Crystals that contain tantalum: minimum direct gaps

I ran PBEsol calculations in SIESTA for 11 crystals that contain tantalum. The table gives their minimum direct gaps. The crystal structures had been relaxed beforehand with HSE06, a different method from the one used here. The mean atomic mass is not a result of the calculations. It follows from the formula.

| crystal | structure | mean atomic mass (u) | minimum direct gap (eV) |
|---|---|---|---|
| Li3TaO4 | I-43m | 33.22 | 4.480 |
| LiTaO3 | R3c | 47.18 | 3.722 |
| Ba2LaTaO6 | R-3 | 69.05 | 3.699 |
| LaTaO4 | Cmc2_1 | 63.98 | 3.525 |
| Ta2O5 | C2/m | 63.13 | 3.278 |
| Ba2ScTaO6 | Fm-3m | 59.66 | 2.998 |
| Ba2TaBiO6 | R-3 | 76.06 | 2.542 |
| ScTaPb2O6 | P2_1/c | 73.63 | 2.517 |
| ScTaPb2O6 | Fm-3m | 73.63 | 2.512 |
| ScTaPb2O6 | I4/m | 73.63 | 2.371 |
| TaCd2N3 | C2/m | 74.63 | 1.168 |

The minimum direct gap ranges from 1.168 eV for TaCd2N3 to 4.480 eV for Li3TaO4. Crystals with a higher mean atomic mass mostly have a smaller minimum direct gap. It is a tendency, not a strict rule. Compare Ba2LaTaO6 with Ba2ScTaO6. Ba2LaTaO6 has the higher mean atomic mass of the two, 69.05 u against 59.66 u. Its minimum direct gap is still larger, 3.699 eV against 2.998 eV. The mean atomic mass hardly differs between Ba2TaBiO6 and TaCd2N3 (76.06 u and 74.63 u). The minimum direct gap does: 2.542 eV for Ba2TaBiO6, 1.168 eV for TaCd2N3.